Values of mean nearest-neighbour distance and surface energy calculated for films that contain nickel

Below are the mean nearest-neighbour distance and surface energy of 6 films that contain nickel, obtained from CHGNet 0.3.0 calculations in the chgnet package.

| crystal | crystal structure | film | mean nearest-neighbour distance (Å) | surface energy (J/m²) |
|---|---|---|---|---|
| La2NiSnO6(010) | P2_1/c | 5.8 Å | 2.085 | 0.744 |
| NiPt(11-20) | R-3m | 6.7 Å | 2.550 | 1.478 |
| CoNiAs2(001) | Pnnm | 7.2 Å | 2.326 | 0.825 |
| Ni2SeS(11-20) | P-6m2 | 7.1 Å | 2.223 | -0.103 |
| NiCu(100) | C2/m | 13.6 Å | 2.462 | 1.581 |
| Hf2NiCu(010) | Amm2 | 6.4 Å | 2.574 | 1.393 |

Crystals with a higher surface energy tend to have a larger mean nearest-neighbour distance as well. One departure from this trend concerns NiCu(100) and Hf2NiCu(010). Although the surface energy of NiCu(100) is higher (1.581 J/m² versus 1.393 J/m²), its mean nearest-neighbour distance is smaller (2.462 Å versus 2.574 Å). At the top of the mean nearest-neighbour distance scale stands Hf2NiCu(010) with 2.574 Å, at the bottom La2NiSnO6(010) with 2.085 Å.